### Films that contain gold: surface energy, mean nearest-neighbour distance and work function

Using the unnamed code with PBEsol, we calculated the surface energy, mean nearest-neighbour distance and work function for 18 films that contain gold. The table shows what came out.

<table>
<tr><th>crystal</th><th>crystal structure</th><th>film</th><th>surface energy (J/m²)</th><th>mean nearest-neighbour distance (Å)</th><th>work function (eV)</th></tr>
<tr><td>AuO(001)</td><td>C2/c</td><td>7.7 Å</td><td>1.1</td><td>1.9718</td><td>5.9</td></tr>
<tr><td>AuPt(11-20)</td><td>WC type</td><td>4.2 Å</td><td>1.8</td><td>2.6462</td><td>5.3</td></tr>
<tr><td>Cu3Au(111)</td><td>Cu3Au type</td><td>10.7 Å</td><td>1.4</td><td>2.5839</td><td>5.0</td></tr>
<tr><td>AgAu2Pt3(010)</td><td>Amm2</td><td>6.9 Å</td><td>1.7</td><td>2.6531</td><td>5.0</td></tr>
<tr><td>AgAu3(100)</td><td>I4/mmm</td><td>8.1 Å</td><td>1.2</td><td>2.8352</td><td>5.0</td></tr>
<tr><td>AgAu(101)</td><td>P4/mmm</td><td>7.0 Å</td><td>1.0</td><td>2.8538</td><td>4.9</td></tr>
<tr><td>LiAuAsCl(010)</td><td>Pmmn</td><td>7.1 Å</td><td>0.5</td><td>2.4510</td><td>4.8</td></tr>
<tr><td>In2AgAuO4(11-20)</td><td>P-6m2</td><td>6.6 Å</td><td>0.9</td><td>2.0496</td><td>4.7</td></tr>
<tr><td>Al4CuAu(110)</td><td>Cmme</td><td>6.6 Å</td><td>1.1</td><td>2.5214</td><td>4.6</td></tr>
<tr><td>In2Au3Sb5(11-20)</td><td>R3m</td><td>6.7 Å</td><td>0.3</td><td>2.7228</td><td>4.5</td></tr>
<tr><td>CoCu2Au3Sn6(10-10)</td><td>P-3m1</td><td>3.6 Å</td><td>0.8</td><td>2.6237</td><td>4.5</td></tr>
<tr><td>InAu3BiSb(001)</td><td>P2_1/m</td><td>8.8 Å</td><td>0.5</td><td>2.7067</td><td>4.4</td></tr>
<tr><td>CuAuSn2(11-20)</td><td>P-6m2</td><td>10.6 Å</td><td>0.8</td><td>2.6029</td><td>4.4</td></tr>
<tr><td>CuAu5Sn6(10-10)</td><td>P-3m1</td><td>11.2 Å</td><td>0.8</td><td>2.7188</td><td>4.4</td></tr>
<tr><td>Al2Au(111)</td><td>antifluorite</td><td>10.4 Å</td><td>1.2</td><td>2.5663</td><td>4.2</td></tr>
<tr><td>MgAu2Sn2Pb(11-20)</td><td>R3m</td><td>6.9 Å</td><td>0.7</td><td>2.7609</td><td>4.1</td></tr>
<tr><td>CuAuSn8(100)</td><td>C222</td><td>6.4 Å</td><td>0.5</td><td>2.6267</td><td>4.1</td></tr>
<tr><td>Li2AuP(0001)</td><td>P6_3/mmc</td><td>15.5 Å</td><td>0.4</td><td>2.4992</td><td>1.9</td></tr>
</table>

The highest surface energy belongs to AuPt(11-20) (1.8 J/m²). The lowest surface energy belongs to In2Au3Sb5(11-20) (0.3 J/m²). On the whole, the work function goes up with the surface energy: where the surface energy is higher, the work function tends to be larger too. Not every pair fits. Al2Au(111) has a surface energy of 1.2 J/m² and LiAuAsCl(010) one of 0.5 J/m², so the surface energy of Al2Au(111) is higher, but the work function of Al2Au(111) is smaller: 4.2 eV, compared with 4.8 eV for LiAuAsCl(010). The 3 crystals that contain indium have a mean surface energy of 0.6 J/m², the others one of 1.0 J/m².